Below are the formation energy, mean nearest-neighbour distance, density and band gap of 10 crystals of space group P3m1 that contain oxygen, obtained from PBE calculations in VASP 6.6.1.

| crystal | formation energy (eV/atom) | mean nearest-neighbour distance (Å) | density (g/cm³) | band gap (eV) |
|---|---|---|---|---|
| Tl2CO | 0.54 | 2.3014 | 9.44 | 0.000 |
| La2LuScO6 | -3.37 | 2.2469 | 6.79 | 3.504 |
| In2CO | -0.08 | 2.2124 | 6.26 | 0.000 |
| NaLiTaO2 | -1.62 | 2.1285 | 6.28 | 0.000 |
| ZrTaNbO6 | -2.67 | 2.1207 | 7.93 | 0.000 |
| SrTiO3 | -2.77 | 2.1012 | 4.75 | 2.008 |
| MgZn2GeO4 | -1.54 | 2.0177 | 4.54 | 0.956 |
| MgMnO2 | -1.97 | 2.0143 | 3.57 | 0.000 |
| SrLiLaTi3O9 | -3.08 | 1.9982 | 4.77 | 2.188 |
| Ga2CO | -0.46 | 1.9908 | 5.42 | 0.000 |

Tl2CO has the highest formation energy in the table, at 0.54 eV/atom, and La2LuScO6 the lowest, at -3.37 eV/atom. Crystals with a higher formation energy tend to have a smaller band gap. One departure from this trend concerns MgZn2GeO4 and ZrTaNbO6. Although the formation energy of MgZn2GeO4 is higher (-1.54 eV/atom versus -2.67 eV/atom), its band gap is larger (0.956 eV versus 0.000 eV). In the series Ga2CO -0.46 eV/atom, In2CO -0.08 eV/atom, Tl2CO 0.54 eV/atom, where a single element descends one group of the periodic table, the formation energy grows at each step. PBE usually gives band gaps below the measured values.